I computed the density and mean nearest-neighbour distance of 7 crystals of three elements at the r2SCAN level with VASP, and the table below summarizes the values. The mean atomic mass in the table is not a result of the calculations but follows directly from the chemical formula.

| crystal | structure | mean atomic mass (u) | density (g/cm³) | mean nearest-neighbour distance (Å) |
|---|---|---|---|---|
| CuSi2N3 | Cmc2_1 | 27 | 4.3 | 1.76 |
| Ca5CdO6 | P2/m | 34 | 4.1 | 2.38 |
| InAlN2 | P4/mmm | 42 | 6.6 | 2.21 |
| CsNaSe | half-Heusler | 78 | 3.2 | 3.41 |
| Zr3Ta5Si8 | Pm | 88 | 9.1 | 2.53 |
| NbPbS2 | P6_3/mmc | 91 | 6.9 | 2.59 |
| AgAuTe4 | P2/c | 136 | 7.7 | 2.71 |

- CsNaSe has the largest mean nearest-neighbour distance in the table, at 3.41 Å, while the smallest mean nearest-neighbour distance, 1.76 Å, belongs to CuSi2N3.
- As a rule, though with some exceptions, I find a larger mean nearest-neighbour distance for crystals whose mean atomic mass is higher.
- For NbPbS2 and CsNaSe, the trend is reversed: NbPbS2 has the higher mean atomic mass of the two (91 u and 78 u), but the mean nearest-neighbour distance of NbPbS2 (2.59 Å) is smaller than that of CsNaSe (3.41 Å).